Calculated minimum direct gap, ionisation energy, surface energy and electron affinity of films with (11-20) faces that contain tellurium

We calculate the minimum direct gap, ionisation energy, surface energy and electron affinity of 15 films with (11-20) faces that contain tellurium with PBEsol, using Quantum ESPRESSO, and collect the values in the table below.

```
crystal,crystal structure,film,minimum direct gap (eV),ionisation energy (eV),surface energy (J/m²),electron affinity (eV)
MgTe(11-20),wurtzite,11.4 Å,2.622,5.874,0.335,3.252
ZnTe(11-20),wurtzite,8.5 Å,2.129,5.351,0.293,3.222
CdPbTeSe(11-20),R3m,6.4 Å,1.794,4.946,0.305,3.362
GaAuTeSe(11-20),R3m,4.3 Å,1.614,5.448,0.103,3.834
AgInTe2(11-20),R3m,4.6 Å,1.591,5.448,0.208,3.876
Hg2TeSe(11-20),R3m,4.5 Å,1.177,5.145,0.132,3.967
HgPbTeS(11-20),R3m,9.6 Å,1.167,5.089,0.214,3.971
Cd2HgTe2Se(11-20),P3m1,6.7 Å,1.149,5.218,0.257,4.069
HgZnTe2(11-20),R3m,6.7 Å,1.063,5.064,0.240,4.001
SnPb4Te3S2(11-20),R-3m,8.8 Å,0.973,4.664,0.293,3.777
CdHg2Te3(11-20),P3m1,6.9 Å,0.940,4.991,0.223,4.051
LiScTe2(11-20),R3m,9.2 Å,0.799,4.765,-0.030,3.966
GeTe(11-20),R3m,4.2 Å,0.603,4.456,0.279,4.077
In2TeC(11-20),R3m,5.9 Å,0.424,4.656,0.650,4.323
AuAsTe2(11-20),P3m1,4.7 Å,0.239,4.896,0.163,4.657
```

The highest ionisation energy belongs to MgTe(11-20) (5.874 eV), the lowest to GeTe(11-20) (4.456 eV). Crystals with a higher ionisation energy mostly have a larger minimum direct gap as well. Cd2HgTe2Se(11-20) departs from this tendency: its ionisation energy is higher than that of CdPbTeSe(11-20) (5.218 eV against 4.946 eV), yet its minimum direct gap is smaller (1.149 eV against 1.794 eV).